The table gives calculated values of the formation energy, density and lattice parameter a for 9 crystals of space group Pmn2_1 that contain arsenic. The calculations were done in SevenNet with SevenNet-l3i5.

| crystal | formation energy (eV/atom) | density (g/cm³) | a (Å) |
|---|---|---|---|
| TaAsO4 | -1.955 | 6.6 | 3.14 |
| Co2AsP | -0.474 | 7.5 | 3.29 |
| GaAlAs2 | -0.427 | 4.3 | 4.07 |
| AlGa2SbAs2 | -0.301 | 4.7 | 4.17 |
| InAuAsCl | -0.228 | 7.4 | 4.01 |
| FeSbAs | -0.155 | 7.9 | 3.02 |
| CuAgAs2S2 | -0.122 | 4.9 | 3.91 |
| Ga2AsN | -0.104 | 5.6 | 3.54 |
| In2AsN | 0.084 | 6.1 | 3.90 |

In most cases, a crystal with a larger lattice parameter a has a lower density. InAuAsCl departs from this tendency: its lattice parameter a is larger than that of Ga2AsN (4.01 Å against 3.54 Å), yet its density is higher (7.4 g/cm³ against 5.6 g/cm³). Taking only the 3 crystals that contain gallium, the mean lattice parameter a comes out as 3.93 Å, compared with 3.54 Å for the remaining ones.